Maximum shift of a host atom, outward shift of the neighbours and defect formation energy for a set of silicon vacancies

Here we look at 19 silicon vacancies. Their maximum shift of a host atom, outward shift of the neighbours and defect formation energy were calculated in SevenNet 0.13.0 with SevenNet-0, and the table below shows the results.

| crystal | crystal structure | defect | max. shift of a host atom (Å) | mean outward shift of neighbours (Å) | defect formation energy (eV) |
|---|---|---|---|---|---|
| SiSnC2 | P3m1 | Si vacancy (site 1 of 3), cell of 35 atoms | 0.4 | 0.37 | 7.19 |
| MoSiC2 | P6_3mc | Si vacancy, cell of 31 atoms | 0.4 | 0.19 | 5.19 |
| Si4SnC5 | R3m | Si vacancy (site 2 of 4), cell of 39 atoms | 0.2 | 0.17 | 8.46 |
| NbSi5C6 | P3m1 | Si vacancy (site 5 of 5), cell of 47 atoms | 0.2 | 0.15 | 7.21 |
| ZrHfSi2O8 | I-4m2 | Si vacancy (site 2 of 2), cell of 35 atoms | 0.1 | 0.08 | 14.12 |
| Si5GeN8 | Pm | Si vacancy (site 2 of 5), cell of 27 atoms | 0.1 | 0.04 | 11.02 |
| NiPtSi2 | Pmc2_1 | Si vacancy (next to 4 Ni, 2 Pt and 2 Si), cell of 31 atoms | 0.2 | 0.04 | 1.05 |
| Si4GeSnC4 | I-4 | Si vacancy, cell of 39 atoms | 1.7 | 0.03 | 1.44 |
| W4Si5Ge3 | Pm | Si vacancy (site 5 of 5), cell of 23 atoms | 0.3 | −0.01 | 0.78 |
| Ta2Si | I4/mcm | Si vacancy, cell of 23 atoms | 0.1 | −0.01 | 2.87 |
| TiSi2 | Fddd | Si vacancy, cell of 35 atoms | 0.1 | −0.02 | 1.13 |
| CaMnSi | P4/nmm | Si vacancy, cell of 23 atoms | 0.1 | −0.02 | 2.65 |
| Si4Ge | R3m | Si vacancy (site 5 of 8), cell of 29 atoms | 0.3 | −0.19 | 2.34 |
| Si14GeSn | P-42m | Si vacancy (site 5 of 5), cell of 31 atoms | 0.2 | −0.19 | 2.30 |
| SiGe3 | P3m1 | Si vacancy (site 2 of 2), cell of 31 atoms | 0.3 | −0.23 | 1.32 |
| SiGe4 | Imma | Si vacancy, cell of 29 atoms | 0.4 | −0.27 | 1.83 |
| SiGe7 | P-42m | Si vacancy, −1.5% biaxial strain in the (001) plane, cell of 31 atoms | 0.3 | −0.32 | 0.90 |
| Si5Sn | P-1 | Si vacancy (site 3 of 5), cell of 23 atoms | 2.0 | −0.43 | 1.22 |
| SiGe5 | P3m1 | Si vacancy, cell of 23 atoms | 2.0 | −0.54 | 0.99 |

The outward shift of the neighbours is largest for the Si vacancy in SiSnC2, at 0.37 Å, and smallest for the Si vacancy in SiGe5, at −0.54 Å. If you plot the defect formation energy against the outward shift of the neighbours, most points follow a rising trend, so a larger outward shift of the neighbours usually means a higher defect formation energy. Contrary to this tendency, the Si vacancy in NiPtSi2 has a larger outward shift of the neighbours than the Si vacancy in Si4Ge (0.04 Å against −0.19 Å), while its defect formation energy is lower (1.05 eV against 2.34 eV). A mean outward shift of the neighbours of 0.18 Å is found for the 5 crystals that contain carbon, against −0.15 Å for all the others. Each defect is neutral, and its energy is given relative to atoms exchanged with the pure elements.